# The band gaps of crystals of space group Cm

Calculations with r2SCAN+rVV10 in the unnamed plane-wave code give the band gaps of the 13 crystals of space group Cm collected in the table. The geometries were not relaxed with the method used here but beforehand with PBEsol. The mean atomic mass is not a result of the calculations. It follows directly from the chemical formula.

| crystal | band gap (eV) | mean atomic mass (u) |
|---|---|---|
| TaNbAl2O8 | 4.139 | 38.0 |
| Zr3Ti2Pb5O15 | 3.065 | 65.8 |
| CdPbS2 | 1.502 | 95.9 |
| CdPbSe2 | 1.354 | 119.4 |
| CdPbTe2 | 1.099 | 143.7 |
| AlGa4SbAs4 | 0.819 | 72.7 |
| Zn5Cd5Te8S2 | 0.715 | 98.7 |
| NbVMn2O7 | 0.683 | 33.2 |
| Ga2Pb2Te5 | 0.000 | 132.4 |
| NiCu4Ag3 | 0.000 | 79.6 |
| Si5Sn3 | 0.000 | 62.1 |
| Si5Pb3 | 0.000 | 95.3 |
| Si5C3 | 0.000 | 22.1 |

Along CdPbS2 1.502 eV, CdPbSe2 1.354 eV, CdPbTe2 1.099 eV, where one element moves down its group while the rest stay the same, the band gap decreases step by step. Knowing the mean atomic mass of a crystal in this table tells us little about its band gap. Averaged over the 3 crystals that contain oxygen, the band gap is 2.629 eV. Over the remaining crystals it is 0.549 eV.